For 15 crystals of three elements, I calculated the mean nearest-neighbour distance, density and formation energy with SevenNet-0+D3(BJ), using SevenNet 0.13.0. The values are collected below.

```
crystal	structure	mean nearest-neighbour distance (Å)	density (g/cm³)	formation energy (eV/atom)
Li2Ge2O5	Ccc2	1.785	3.48	-1.940
HfTiO4	Pc	1.918	7.42	-3.370
Al3BiO6	R3	1.924	6.46	-2.570
TaNO	P2_1/c	2.023	10.87	-2.033
ScBiO3	Pmm2	2.141	6.90	-2.346
Na5Li3F8	I4/mmm	2.181	2.74	-2.823
Ba2In2O5	Ima2	2.233	6.20	-2.180
ZrHfCl8	P-1	2.397	3.44	-1.986
Ga2SeS	R3m	2.405	4.54	-0.643
Rb2HgF4	I4/mmm	2.409	5.02	-2.217
HfPtS4	P2/m	2.429	7.38	-0.999
Ga3InAs4	Cm	2.483	5.34	-0.263
ZrHf3S8	P-42m	2.544	6.14	-1.552
ZrHfSe4	I4_1/a	2.700	7.04	-1.206
Rb2PtI6	Fm-3m	2.975	5.47	-1.115
```

On the whole, the mean nearest-neighbour distance follows the formation energy: where the formation energy is higher, the mean nearest-neighbour distance is usually larger too. This does not hold for Li2Ge2O5 and Na5Li3F8. Although the formation energy of Li2Ge2O5 is higher (-1.940 eV/atom compared with -2.823 eV/atom), its mean nearest-neighbour distance is smaller (1.785 Å compared with 2.181 Å). A comparison of Ga2SeS with ZrHf3S8 also runs against the trend. With -0.643 eV/atom against -1.552 eV/atom, Ga2SeS has the higher formation energy, but its mean nearest-neighbour distance of 2.405 Å is smaller than that of ZrHf3S8, which is 2.544 Å. At the upper end of the mean nearest-neighbour distance values is Rb2PtI6 with 2.975 Å. At the lower end is Li2Ge2O5 with 1.785 Å.